The band gap, mean nearest-neighbour distance and bulk modulus of crystals of space group Imma that contain oxygen

The values in the table below are the band gap, mean nearest-neighbour distance and bulk modulus of 15 crystals of space group Imma that contain oxygen, calculated with PBEsol using VASP.

| crystal | band gap (eV) | mean nearest-neighbour distance (Å) | bulk modulus (GPa) |
|---|---|---|---|
| AlGaO3 | 2.0 | 1.85 | 212 |
| ScAlO3 | 3.5 | 1.91 | 205 |
| MgAl2O4 | 4.6 | 1.85 | 202 |
| YAlO3 | 4.3 | 1.95 | 200 |
| AlInO3 | 1.8 | 1.94 | 197 |
| LaAlO3 | 3.7 | 2.01 | 196 |
| Y2HfTiO7 | 2.9 | 2.04 | 191 |
| CdAl2O4 | 2.1 | 1.89 | 190 |
| MgAlGaO4 | 3.9 | 1.94 | 184 |
| LaGaO3 | 3.5 | 2.06 | 179 |
| MgScGaO4 | 3.3 | 2.01 | 162 |
| MgGaInO4 | 2.2 | 2.02 | 155 |
| SrPbO3 | 0.5 | 2.23 | 117 |
| BaPbO3 | 0.2 | 2.28 | 113 |
| SnSO | 0.8 | 2.25 | 63 |

The bulk modulus and the mean nearest-neighbour distance broadly run against each other here, so that a higher bulk modulus usually comes with a smaller mean nearest-neighbour distance. Not every pair fits, though. YAlO3 has a bulk modulus of 200 GPa and CdAl2O4 one of 190 GPa, so YAlO3 is the one with the higher bulk modulus, and still its mean nearest-neighbour distance of 1.95 Å is larger than the 1.89 Å of CdAl2O4. The 8 crystals that contain aluminium have a mean bulk modulus of 198 GPa, while the others average 140 GPa. No crystal in the table has a bulk modulus above that of AlGaO3, which is 212 GPa, or below that of SnSO, which is 63 GPa. Take ScAlO3 205 GPa, YAlO3 200 GPa, LaAlO3 196 GPa, where one element moves down its group and the rest stay the same. The bulk modulus goes down at every step.